Crystals of space group R3m and their density and volume per atom

We calculate the density and volume per atom of 12 crystals of space group R3m with PET-OMat-S+D3(BJ) in UPET 0.3.1, and the following table reports the results. The calculations do not produce the mean atomic mass. We obtain it from the formula. Such calculations do not establish that all of these crystals can be made, and some of them have so far appeared only on paper.

```
crystal   density (g/cm³)  mean atomic mass (u)  volume per atom (Å³)
SiC                  3.24                  20.0                 10.26
LiGaS2               3.01                  35.2                 19.41
Mg2AsCl              2.61                  39.7                 25.32
Al2SbAs              4.02                  62.7                 25.88
Mg2AsBr              3.03                  50.9                 27.90
CdHgSeS              6.45                 106.0                 27.29
Si4SnC5              4.26                  29.1                 11.34
Mg2AsI               3.40                  62.6                 30.55
Rb2IBrO6             4.23                  47.4                 18.60
MoS2                 5.08                  53.4                 17.46
AlGaSbAs             4.67                  73.3                 26.06
MoSe2                7.13                  84.6                 19.71
```

MoSe2 shows the highest density in the table (7.13 g/cm³), while Mg2AsCl shows the lowest (2.61 g/cm³). On the whole, the density grows with the mean atomic mass, although the trend admits exceptions. One exception concerns Mg2AsBr and Si4SnC5: Mg2AsBr has the higher mean atomic mass, 50.9 u compared with 29.1 u, but its density, 3.03 g/cm³, is lower than the 4.26 g/cm³ of Si4SnC5. What makes Mg2AsBr less dense than Si4SnC5, in spite of its heavier atoms, is the volume per atom. It amounts to 27.90 Å³ for Mg2AsBr and to 11.34 Å³ for Si4SnC5. A comparison of Mg2AsCl with SiC gives one more exception. The mean atomic mass is higher for Mg2AsCl (39.7 u) than for SiC (20.0 u), but the density is lower for Mg2AsCl (2.61 g/cm³) than for SiC (3.24 g/cm³). Mg2AsCl is less dense than SiC even though its atoms are heavier. The reason lies in the room they take up: the volume per atom is 25.32 Å³ for Mg2AsCl against 10.26 Å³ for SiC, and density is mean atomic mass divided by volume per atom.